Calculated mean nearest-neighbour distance, minimum direct gap and electron affinity of films with (10-10) faces that contain oxygen

The mean nearest-neighbour distance, minimum direct gap and electron affinity of 8 films with (10-10) faces that contain oxygen are shown below. They were computed with GPAW 26.7.0 at the PBE level.

| crystal | crystal structure | film | mean nearest-neighbour distance (Å) | minimum direct gap (eV) | electron affinity (eV) |
|---|---|---|---|---|---|
| HfSiO4(10-10) | P6_3mc | 5.1 Å | 1.710 | 4.5 | 3.13 |
| K2Si2Pb2O7(10-10) | P-3 | 5.0 Å | 1.882 | 3.3 | 1.53 |
| ScAl3O6(10-10) | P-3m1 | 8.2 Å | 1.857 | 3.1 | 3.11 |
| AlAuO2(10-10) | P6_3/mmc | 5.1 Å | 1.925 | 2.2 | 4.46 |
| MgZn3O4(10-10) | – | 11 Å, Mg at the surface | 1.949 | 1.2 | 3.91 |
| Zn3Se2O(10-10) | – | 10 Å, O at the surface | 2.221 | 0.9 | 4.55 |
| ZnO(10-10) | wurtzite | 14.2 Å | 1.954 | 0.8 | 4.98 |
| KAlMo2O8(10-10) | P-3m1 | 9.7 Å | 1.817 | 0.7 | 5.74 |

KAlMo2O8(10-10) has the largest electron affinity in the table (5.74 eV). The smallest belongs to K2Si2Pb2O7(10-10) (1.53 eV). The table shows a tendency. The larger the electron affinity, the smaller the minimum direct gap, in most cases. HfSiO4(10-10) goes against this tendency when set beside K2Si2Pb2O7(10-10). Its electron affinity is larger (3.13 eV against 1.53 eV). Its minimum direct gap is larger (4.5 eV against 3.3 eV).